The table below lists the mean nearest-neighbour distance and surface energy of 6 films that contain beryllium, calculated with MACE-MPA-0+D3(BJ) in MACE.

```
crystal         crystal structure    film  mean nearest-neighbour distance (Å)  surface energy (J/m²)
MgBeO2(11-20)                P3m1   4.5 Å                                 1.67                  1.179
BeSnAs2(11-20)                R3m   6.0 Å                                 2.35                  0.822
Mg2Be4P3N(010)                 Cm   3.5 Å                                 1.96                  1.113
LiBeAs(001)                P4/nmm  18.2 Å                                 2.41                  0.677
Be4CdSe5(100)               I-4m2   7.4 Å                                 2.23                  0.611
Na2Be2O3(001)              P2_1/c   4.9 Å                                 1.77                  1.034
```

In most cases, the crystals with the larger mean nearest-neighbour distance showed the lower surface energy. Comparing BeSnAs2(11-20) with Be4CdSe5(100) gave an exception. BeSnAs2(11-20) had a larger mean nearest-neighbour distance, 2.35 Å against 2.23 Å, and still a surface energy that was higher, 0.822 J/m² against 0.611 J/m². At the top of the range for surface energy was MgBeO2(11-20) with 1.179 J/m². At the bottom was Be4CdSe5(100) with 0.611 J/m².